# Computed transverse speed of sound, bulk modulus, Young's modulus and lattice parameter a of crystals with the Heusler structure

This table holds calculated transverse speed of sound, bulk modulus, Young's modulus and lattice parameter a for 13 crystals with the Heusler structure. The calculations used PBE and were run in VASP 6.6.1.

| crystal | transverse speed of sound (km/s) | bulk modulus (GPa) | Young's modulus (GPa) | a (Å) |
|---|---|---|---|---|
| SrCaCd2 | 1.830 | 27.8 | 40 | 7.923 |
| Li2TlPb | 1.202 | 29.4 | 31 | 7.062 |
| Li2LaSn | 2.392 | 44.3 | 73 | 7.030 |
| Li2InPb | 1.482 | 32.6 | 38 | 6.975 |
| LiMg2Hg | 2.240 | 43.2 | 68 | 6.783 |
| ScInCu2 | 2.499 | 96.3 | 116 | 6.429 |
| ZrCdCu2 | 2.467 | 114.2 | 132 | 6.416 |
| Ta2VOs | 2.486 | 248.5 | 258 | 6.336 |
| RuWMo2 | 2.598 | 273.7 | 234 | 6.285 |
| TaAlRu2 | 3.401 | 242.7 | 338 | 6.183 |
| TiCo2Hg | 2.080 | 170.4 | 129 | 6.067 |
| InFeCo2 | 2.670 | 160.1 | 170 | 5.975 |
| Al2FeCo | 4.465 | 180.7 | 294 | 5.717 |

Where the Young's modulus is higher, the lattice parameter a is mostly smaller. Ta2VOs does not follow this: its Young's modulus is higher than that of TiCo2Hg (258 GPa against 129 GPa), yet its lattice parameter a is larger (6.336 Å against 6.067 Å). The lattice parameter a is largest for SrCaCd2 (7.923 Å) and smallest for Al2FeCo (5.717 Å).